We calculated the distance to the site's neighbours and maximum gap near the Fermi level of 18 point defects in crystals that contain oxygen with PBEsol, using VASP 6.6.1, and collected the results in the table below.

```
crystal     crystal structure                      defect  mean distance to neighbours (Å)  max. gap near the Fermi level (eV)
CdSnO3                   C2/m  Ga-doped, cell of 30 atoms                             1.89                               0.572
NaLiNb2O6                  R3   W-doped, cell of 40 atoms                             1.89                               3.541
K3NaCr2O8               P-3m1                    12.5% Br                             2.33                               2.522
SrBi2O6                 P-31m   N-doped, cell of 27 atoms                             2.20                               1.018
Ba2ZrHfO6              P4/mmm                     16.7% N                             2.16                               2.010
Ba2HfTiO6               Fm-3m  Ni-doped, cell of 40 atoms                             1.98                               1.323
Cs2NiO2                I4/mmm  Pt-doped, cell of 25 atoms                             1.84                               0.954
MgZnO2                     Cm  Al-doped, cell of 36 atoms                             1.81                               1.914
In2O3                    R-3c   W-doped, cell of 30 atoms                             1.98                               0.749
Ca3GeO                   Imma   P-doped, cell of 30 atoms                             3.31                               0.214
Rb2Zr3OF12               R-3m  Tl-doped, cell of 36 atoms                             2.83                               5.224
NaNO3                    R-3c                    4.17% Cl                             2.25                               1.232
In2Ge2O7                Fd-3m  Mg-doped, cell of 44 atoms                             2.05                               1.472
MgGa2O4                  Imma  In-doped, cell of 28 atoms                             2.14                               2.462
LiCd5O3F5                 R3m  In-doped, cell of 28 atoms                             2.09                               0.348
Ti2MnNiO6                  R3  Ga-doped, cell of 40 atoms                             2.03                               0.501
ZnO                 rock salt  Cu-doped, cell of 32 atoms                             2.14                               0.279
Al2O3                    C2/m                     16.7% N                             1.85                               2.528
```

We see no clear link between the distance to the site's neighbours and the maximum gap near the Fermi level for these crystals. Looking at the distance to the site's neighbours, P-doped Ca3GeO comes out on top with 3.31 Å, and Al-doped MgZnO2 comes last with 1.81 Å.